**Crystals that contain cobalt: elastic constant C44 and elastic constant C13**

This table covers 10 crystals that contain cobalt. Its columns hold the elastic constant C44 and elastic constant C13, which we obtain from EAM calculations in LAMMPS 22 Jul 2025.

| crystal | C44 (GPa) | C13 (GPa) |
|---|---|---|
| AlCoAg2 (R-3m) | 38.6 | 93 |
| Fe2Co3Ni2Pt (R3m) | 47.5 | 98 |
| CoNiCu (P3m1) | 60.0 | 83 |
| Co3Cu3Pt2 (P4mm) | 83.7 | 157 |
| Ti2CoCu (P4/mmm) | 87.7 | 118 |
| Co3PdPt2 (P4/mmm) | 97.3 | 194 |
| Co2PdPt (P4/mmm) | 97.7 | 186 |
| Co6WMo (P4/mmm) | 98.2 | 165 |
| FeCoNi2 (P4/mmm) | 109.9 | 141 |
| Fe5Co6NiPt2 (P4mm) | 126.0 | 184 |

The elastic constant C44 ranges from 38.6 GPa for AlCoAg2 to 126.0 GPa for Fe5Co6NiPt2. On the whole, the crystals with the higher elastic constant C44 also have the higher elastic constant C13. Compare FeCoNi2 and Co3PdPt2. The elastic constant C44 of FeCoNi2 is higher, 109.9 GPa against 97.3 GPa, but its elastic constant C13 is lower: 141 GPa against 194 GPa.